Here we compare density and mean nearest-neighbour distance for 6 crystals that contain cobalt. The values come from calculations with PET-MAD-S 1.6, run in UPET. The formula fixes the mean atomic mass. It is not an output of the calculations.

| crystal | mean atomic mass (u) | density (g/cm³) | mean nearest-neighbour distance (Å) |
|---|---|---|---|
| Al4CoRu3 (Im-3m) | 58.8 | 7.593 | 2.56 |
| Al8CoCu3 (C2) | 38.8 | 4.538 | 2.46 |
| Co3Si (P6_3/mmc) | 51.2 | 8.407 | 2.41 |
| VCoSi (Amm2) | 46.0 | 6.633 | 2.35 |
| CoPtRuSi6 (P3m1) | 58.2 | 6.688 | 2.34 |
| TiCoNiSi6 (P3m1) | 37.1 | 4.426 | 2.31 |

Compare the two ends. Co3Si shows the highest density, 8.407 g/cm³. TiCoNiSi6 shows the lowest density, 4.426 g/cm³. In most cases, the density is higher when the mean atomic mass is higher. This is a tendency, not a law. Al4CoRu3 goes against this. Its mean atomic mass is higher than that of Co3Si, 58.8 u against 51.2 u. Yet its density is lower: 7.593 g/cm³ against 8.407 g/cm³. Density depends on two things: mean atomic mass and volume per atom. The atoms of Al4CoRu3 are heavier than those of Co3Si. They also take up more room, 12.8 Å³ against 10.1 Å³. That makes Al4CoRu3 the less dense crystal.